## Crystals of space group P3m1 that contain sulfur, calculated elastic constant C44, elastic constant C33, elastic constant C13 and volume per atom

The table below holds elastic constant C44, elastic constant C33, elastic constant C13 and volume per atom for 11 crystals of space group P3m1 that contain sulfur. All values were calculated with PET-OMat-S using UPET.

| crystal | C44 (GPa) | C33 (GPa) | C13 (GPa) | volume per atom (Å³) |
|---|---|---|---|---|
| Pb4TeSeS2 | 8.3 | 40.0 | 19 | 37.6 |
| CdCu2HgS4 | 10.4 | 117.4 | 46 | 21.7 |
| Hg8Te3SeS4 | 10.9 | 69.1 | 28 | 31.1 |
| Mg2ZnTe2S | 12.0 | 80.3 | 26 | 29.3 |
| Mg6TeSeS4 | 14.0 | 80.9 | 32 | 25.4 |
| Zn2Hg2TeS3 | 14.8 | 97.2 | 40 | 25.5 |
| Mg3Cd3TeS5 | 15.0 | 81.7 | 34 | 26.1 |
| MgCdSeS | 15.1 | 78.0 | 33 | 26.5 |
| Mg2SeS | 15.3 | 72.8 | 34 | 25.0 |
| MgCdS2 | 17.0 | 85.3 | 38 | 24.6 |
| MnWSeS | 48.3 | 243.1 | 90 | 15.8 |

Range of volume per atom: from 15.8 Å³ for MnWSeS to 37.6 Å³ for Pb4TeSeS2. Crystals with a higher elastic constant C13 mostly have a smaller volume per atom. Exception: Zn2Hg2TeS3 has the higher elastic constant C13 (40 GPa vs 34 GPa for Mg2SeS), but its volume per atom is larger (25.5 Å³ vs 25.0 Å³).